The following table lists 12 sheets that contain bismuth together with their electron affinity, ionisation energy and band gap, values that were obtained from r2SCAN calculations carried out in VASP. Before these calculations were carried out, the crystal structures had been relaxed with a different method, PBE+D3(BJ).

```
crystal                          form  electron affinity (eV)  ionisation energy (eV)  band gap (eV)
NaBiCl4                  single layer                    4.67                    7.88          3.211
Bi2TeSe2                     2 layers                    4.73                    5.71          0.988
BiSb3Te2Se4              single layer                    4.56                    5.73          1.161
BiSb3Te6                 single layer                    4.11                    5.14          1.028
MnBiSbTe4                single layer                    3.92                    4.70          0.788
BiSbS3                       2 layers                    5.11                    5.99          0.883
Bi2Te2Se      turned 180°, Te over Te                    4.40                    5.38          0.976
Bi2Sb4Te6Se3             single layer                    4.23                    5.23          1.000
LaBiS2O                      2 layers                    4.46                    5.29          0.834
Bi2Se3                   single layer                    4.93                    6.20          1.271
MnBi2Te4                     2 layers                    3.94                    4.71          0.771
Bi2Te3                   single layer                    4.20                    5.57          1.370
```

Looking across the table, the electron affinity is mostly larger where the ionisation energy is higher, even if this does not hold for every pair of crystals. The comparison between NaBiCl4 and BiSbS3 does not fit this picture. The ionisation energy of NaBiCl4 is 7.88 eV, higher than the 5.99 eV of BiSbS3, but the electron affinity of NaBiCl4 is smaller, at 4.67 eV compared with 5.11 eV.